### Crystals of the WC type: Fermi velocity and density of states near the Fermi level

This entry covers 8 crystals of the WC type. Their Fermi velocity and density of states near the Fermi level were calculated with PBE, using FLEUR MaX-R8.1. The mean atomic mass needs no calculation. The formula fixes it.

| crystal | mean Fermi velocity (×10⁵ m/s) | mean atomic mass (u) | DOS within 0.2 eV of the Fermi level (states/eV per atom) |
|---|---|---|---|
| HfGa | 3.788 | 124.11 | 1.08 |
| FePd | 3.224 | 81.13 | 0.99 |
| FeNi | 3.300 | 57.27 | 0.87 |
| FePt | 3.790 | 125.46 | 0.85 |
| AlCo | 4.515 | 42.96 | 0.64 |
| AuPt | 6.807 | 196.03 | 0.53 |
| CuPt | 7.381 | 129.31 | 0.43 |
| AgPt | 8.329 | 151.48 | 0.43 |

In this table, the Fermi velocity tends to be lower where the density of states near the Fermi level is higher. HfGa has a higher density of states near the Fermi level than FePd, at 1.08 states/eV per atom against 0.99 states/eV per atom. Yet its Fermi velocity is higher, at 3.788 ×10⁵ m/s against 3.224 ×10⁵ m/s. Averaged over the 4 crystals that contain platinum, the Fermi velocity is 6.577 ×10⁵ m/s. Averaged over all others, it is 3.707 ×10⁵ m/s. The highest Fermi velocity here is 8.329 ×10⁵ m/s, for AgPt. The lowest is 3.224 ×10⁵ m/s, for FePd. CuPt 7.381 ×10⁵ m/s, AgPt 8.329 ×10⁵ m/s, AuPt 6.807 ×10⁵ m/s: one element is replaced by the one below it in the same group. The Fermi velocity follows no single direction.